**Values of mean nearest-neighbour distance and density of states near the Fermi level for crystals that contain silver**

Calculations with r2SCAN in VASP yield the mean nearest-neighbour distance and density of states near the Fermi level of the 9 crystals that contain silver in the table.

| crystal | structure | mean nearest-neighbour distance (Å) | DOS within 0.2 eV of the Fermi level (states/eV per atom) |
|---|---|---|---|
| Mg3InAg4 | R-3m | 2.8389 | 0.240 |
| CuAg5Sn2 | Pmm2 | 2.8898 | 0.260 |
| CuAg2Sn | Pmmn | 2.8587 | 0.275 |
| SrAg2Si2 | I4/mmm | 2.6469 | 0.280 |
| AgBi3As2Te2 | P-4m2 | 2.8506 | 0.308 |
| SrAg2Sn2 | I4/mmm | 2.9459 | 0.317 |
| Ag2AuBi | P-6m2 | 2.9033 | 0.321 |
| Al3Ag | P6_3/mmc | 2.6389 | 0.410 |
| AlAgPtRh | Pmmm | 2.7079 | 0.699 |

In this table, the mean nearest-neighbour distance and the density of states near the Fermi level show no clear connection. In the table, the highest density of states near the Fermi level belongs to AlAgPtRh (0.699 states/eV per atom) and the lowest density of states near the Fermi level to Mg3InAg4 (0.240 states/eV per atom).